## Results for films with (11-20) faces: band gap and electron affinity

The table below lists the band gap and electron affinity of 12 films with (11-20) faces, calculated with PBEsol in Quantum ESPRESSO.

\begin{tabular}{lrrrr}
\hline
crystal & crystal structure & film & band gap (eV) & electron affinity (eV) \\
\hline
SiPbC2(11-20) & P3m1 & 6.8 Å & 0.25 & 4.75 \\
NbCuO3(11-20) & R-3c & 7.7 Å & 0.95 & 4.70 \\
AlSb(11-20) & wurtzite & 6.5 Å & 0.47 & 4.59 \\
Al3Ga2AsP4(11-20) & R3m & 3.9 Å & 1.94 & 3.83 \\
In3SbAs2(11-20) & P3m1 & 4.4 Å & 1.33 & 3.67 \\
TaCuO3(11-20) & R-3c & 5.2 Å & 2.03 & 3.67 \\
Na3LiS4(11-20) & P-6m2 & 10.8 Å & 1.08 & 3.12 \\
Pb2SeS(11-20) & P3m1 & 7.6 Å & 1.55 & 3.09 \\
AlN(11-20) & wurtzite & 6.2 Å & 2.82 & 3.09 \\
NaBeAs(11-20) & P6\_3/mmc & 7.6 Å & 1.58 & 3.06 \\
Ca2SbBr(11-20) & P-6m2 & 5.3 Å & 1.48 & 2.77 \\
SiC(11-20) & wurtzite & 6.2 Å, H-capped & 3.26 & 2.03 \\
\hline
\end{tabular}

Crystals with a larger electron affinity generally have a smaller band gap, although the trend is not without exceptions. The tendency does not hold for TaCuO3(11-20) and Ca2SbBr(11-20). The electron affinity is 3.67 eV for TaCuO3(11-20) and 2.77 eV for Ca2SbBr(11-20), while the band gap is 2.03 eV and 1.48 eV respectively, so the band gap of TaCuO3(11-20) is larger.

Although the electron affinity of AlN(11-20) (3.09 eV) is close to that of NaBeAs(11-20) (3.06 eV), their band gap differs markedly: 2.82 eV against 1.58 eV. At 4.75 eV, the electron affinity of SiPbC2(11-20) is the largest in the set. At the other end, SiC(11-20) has an electron affinity of 2.03 eV.